### Table of density of states near the Fermi level and change in volume per atom for point defects in crystals that contain titanium

The calculations used r2SCAN as implemented in the unnamed code. They were carried out for 10 point defects in crystals that contain titanium. The table gives the resulting density of states near the Fermi level and change in volume per atom.

| crystal | crystal structure | defect | DOS within 0.4 eV of the Fermi level (states/eV per atom) | change in volume (%) |
|---|---|---|---|---|
| Ti3Au | Pm-3n | 12.5% Ni | 1.0 | -1.137 |
| TiCr2 | cubic Laves | Nb-doped, cell of 24 atoms | 0.6 | 0.504 |
| Ti2SiGe | Pmmm | Ga-doped, cell of 32 atoms | 0.6 | 0.174 |
| TiAlCu2 | Heusler | Nb-doped, cell of 32 atoms | 0.4 | 0.543 |
| TiTaSi4 | Amm2 | As-doped, cell of 30 atoms | 0.4 | 1.002 |
| Ti2WMoSi4 | Pmm2 | 25% Ge, +1.5% biaxial strain in the (001) plane | 0.4 | 1.728 |
| Hf2Ti2NbN5 | R3m | Sb-doped, cell of 40 atoms | 0.4 | 2.074 |
| ZrHfTi4N6 | C2/m | 8.33% C | 0.4 | 0.634 |
| Ti2CN | R-3m | F-doped, cell of 28 atoms | 0.3 | 1.487 |
| Ti3GeC2 | P6_3/mmc | Sn-doped, cell of 48 atoms | 0.3 | 1.067 |

No crystal in the table exceeds the change in volume per atom of Sb-doped Hf2Ti2NbN5, which is 2.074 %. None falls below that of Ti3Au with 12.5% Ni, which is -1.137 %. The change in volume per atom and the density of states near the Fermi level tend to move in opposite directions. This holds for most entries. Sb-doped Hf2Ti2NbN5 does not fit this pattern when set beside Sn-doped Ti3GeC2. Its change in volume per atom is larger, 2.074 % against 1.067 %. Its density of states near the Fermi level is higher, 0.4 states/eV per atom against 0.3 states/eV per atom. The 3 crystals that contain nitrogen have a mean change in volume per atom of 1.398 %. The others have a mean of 0.554 %.